**Point defects in crystals that contain germanium and their change in volume per atom and distance to the site's neighbours**

Listed here are 15 point defects in crystals that contain germanium together with their change in volume per atom and distance to the site's neighbours. The calculations used PET-OMat-S+D3(BJ) as implemented in UPET 0.3.1.

| crystal | crystal structure | defect | change in volume (%) | mean distance to neighbours (Å) |
|---|---|---|---|---|
| GeO2 | rutile | Cl-doped, cell of 24 atoms | 7.21 | 2.281 |
| SiGeO4 | P2_1/c | 25% Sb | 6.47 | 1.972 |
| Ge | P6_3/mmc | 12.5% In | 5.31 | 2.650 |
| SiGe3O8 | C2 | Al-doped, cell of 24 atoms | 2.87 | 1.756 |
| Ga3TlGe4Te4 | Cm | Pb-doped, cell of 24 atoms | 2.45 | 2.888 |
| GeS2 | Ibam | In-doped, −2.4% biaxial strain in the (001) plane, cell of 36 atoms | 1.45 | 2.483 |
| In2SiGeO7 | Cm | F-doped, cell of 33 atoms | 1.33 | 1.696 |
| SiGeSnN4 | Pm | 6.25% C | 1.27 | 1.903 |
| MgGeN2 | Pna2_1 | Ga-doped, cell of 32 atoms | 0.85 | 1.940 |
| GeSnS4 | P3m1 | 6.25% Cl | 0.76 | 2.670 |
| Ge3N4 | P6_3/m | 8.33% Al | 0.22 | 1.852 |
| GeSiC2 | P-6m2 | Ga-doped, cell of 36 atoms | -0.25 | 1.857 |
| TiPtGe | half-Heusler | Co-doped, cell of 24 atoms | -2.02 | 2.445 |
| GeC7 | P-43m | B-doped, cell of 64 atoms | -2.29 | 1.600 |
| Sr2GeS4 | P2_1/m | Lu-doped, cell of 28 atoms | -2.73 | 2.862 |

At the top of the range in change in volume per atom stands Cl-doped GeO2 with 7.21 %. At the bottom stands Lu-doped Sr2GeS4 with -2.73 %. In this table, distance to the site's neighbours and change in volume per atom show no clear relation.